### Minimum direct gaps of crystals of space group R3

Calculations with PBE0 in VASP 6.6.1 gave the minimum direct gaps of 8 crystals of space group R3, which are listed in the table. The crystal structures had been relaxed with LDA before these calculations. Mean atomic masses were taken from the formulas, not from the calculations. Some of the crystals listed here exist only on paper. The calculations did not establish whether each of them can be made.

| crystal | minimum direct gap (eV) | mean atomic mass (u) |
|---|---|---|
| Si11C | 2.049 | 26.75 |
| NaTaNbCuO6 | 2.770 | 45.64 |
| TiMn2SnO6 | 3.066 | 37.24 |
| ZrTiMn2O6 | 3.409 | 34.50 |
| HfTiMn2O6 | 3.513 | 43.22 |
| KNaTaNbO6 | 4.405 | 43.19 |
| NaLiTaNbO6 | 5.492 | 39.98 |
| Sc3GaO6 | 7.212 | 30.06 |

Of all entries, Sc3GaO6 had the largest minimum direct gap, at 7.212 eV, and Si11C the smallest, at 2.049 eV. The mean atomic mass and the minimum direct gap showed no clear relation in this table.